**A look at volume per atom and band gap in crystals that contain magnesium**

Here are 9 crystals that contain magnesium, with their volume per atom and band gap as calculated with r2SCAN using the unnamed code. Mean atomic mass comes straight from the formula rather than from the calculations.

```
crystal	structure	mean atomic mass (u)	volume per atom (Å³)	band gap (eV)
MgV2O6	Amm2	24.7	14.82	2.35
NaMgP	P6_3mc	26.1	24.83	1.32
Mg2TiSnO6	Pmm2	31.1	13.14	2.96
MgZr4ZnO10	Amm2	38.4	13.53	4.81
MgSb2O6	P4_2/mnm	40.4	11.21	2.12
Sr3MgSi8	R32	42.7	22.35	0.00
NaMgSb	P6_3mc	56.4	32.39	1.28
Mg2Cd2HgSe5	C2	86.9	27.90	1.48
La6MgIn	Cm	121.6	33.81	0.00
```

Looking at volume per atom alone, La6MgIn leads with 33.81 Å³, and MgSb2O6 trails with 11.21 Å³. By and large, the larger the volume per atom, the smaller the band gap. The tendency has exceptions, among them MgZr4ZnO10 and MgSb2O6. Although the volume per atom of MgZr4ZnO10 is larger, at 13.53 Å³ against 11.21 Å³, its band gap is larger: 4.81 eV against 2.12 eV. Mg2Cd2HgSe5 and Sr3MgSi8 break the pattern too: Mg2Cd2HgSe5 has the larger volume per atom of the two (27.90 Å³ against 22.35 Å³), yet its band gap of 1.48 eV is larger than the 0.00 eV of Sr3MgSi8. Split the table in two. The 4 crystals that contain oxygen average 13.18 Å³ in volume per atom, the remainder 28.26 Å³.

Some of these crystals exist only on paper, and calculations of this kind cannot show which of them can be made.